The table lists 9 crystals of space group P-3m1 with their density of states near the Fermi level, formation energy, density and mean nearest-neighbour distance. I calculated all values with r2SCAN in the unnamed code.

| crystal | DOS within 0.2 eV of the Fermi level (states/eV per atom) | formation energy (eV/atom) | density (g/cm³) | mean nearest-neighbour distance (Å) |
|---|---|---|---|---|
| Zn2PbSe2S | 0.034 | -0.560 | 7.0 | 2.705 |
| Co2PtSi6 | 0.241 | -0.424 | 6.6 | 2.288 |
| CaGe2Sn2 | 0.270 | -0.192 | 5.3 | 2.843 |
| Co2RuSi6 | 0.316 | -0.363 | 5.4 | 2.286 |
| HfMo3N4 | 0.355 | -0.702 | 10.4 | 2.193 |
| HfAg2PbO4 | 0.425 | -1.360 | 8.5 | 2.113 |
| Ti2Nb4C3 | 0.818 | -0.650 | 6.8 | 2.170 |
| RuMo | 0.840 | 0.143 | 11.2 | 2.665 |
| ScTa | 1.093 | 0.226 | 9.1 | 3.013 |

On the whole, the formation energy follows the mean nearest-neighbour distance: a larger mean nearest-neighbour distance mostly comes with a higher formation energy. I note an exception in Zn2PbSe2S and Co2RuSi6. The mean nearest-neighbour distance is 2.705 Å for Zn2PbSe2S and 2.286 Å for Co2RuSi6, and the formation energy is -0.560 eV/atom and -0.363 eV/atom, so the formation energy of Zn2PbSe2S is lower.